# Calculated values of electron–phonon coupling constant, electron mean free path at 300 K, volume per atom and basal-plane phonon-limited resistivity at 300 K for crystals that contain silicon

Calculations with r2SCAN in the unnamed code yield the electron–phonon coupling constant, electron mean free path at 300 K, volume per atom and basal-plane phonon-limited resistivity at 300 K for 6 crystals that contain silicon. These values make up the table.

<table>
<tr><th>crystal</th><th>structure</th><th>electron–phonon coupling λ</th><th>electron mean free path at 300 K (nm)</th><th>volume per atom (Å³)</th><th>basal-plane phonon-limited resistivity at 300 K (μΩ cm)</th></tr>
<tr><td>Zr2Si</td><td>P-62m</td><td>0.270</td><td>6.54</td><td>19.8</td><td>91.28</td></tr>
<tr><td>Ti2Si</td><td>P-62m</td><td>0.175</td><td>8.54</td><td>15.7</td><td>69.03</td></tr>
<tr><td>NbNi2Si2</td><td>I4/mmm</td><td>0.297</td><td>5.65</td><td>12.8</td><td>32.86</td></tr>
<tr><td>TaNi2Si2</td><td>I4/mmm</td><td>0.349</td><td>5.88</td><td>12.6</td><td>28.80</td></tr>
<tr><td>ZrNi2Si2</td><td>I4/mmm</td><td>0.299</td><td>8.45</td><td>13.6</td><td>16.12</td></tr>
<tr><td>HfNi2Si2</td><td>I4/mmm</td><td>0.302</td><td>8.73</td><td>13.3</td><td>15.61</td></tr>
</table>

On the whole, the crystals with the larger electron–phonon coupling constant are those with the smaller volume per atom. One exception is Zr2Si. Its electron–phonon coupling constant of 0.270 exceeds the 0.175 of Ti2Si, but its volume per atom (19.8 Å³) is larger than that of Ti2Si (15.7 Å³). Of all crystals in the table, Zr2Si has the largest volume per atom, at 19.8 Å³. The smallest volume per atom belongs to TaNi2Si2, at 12.6 Å³.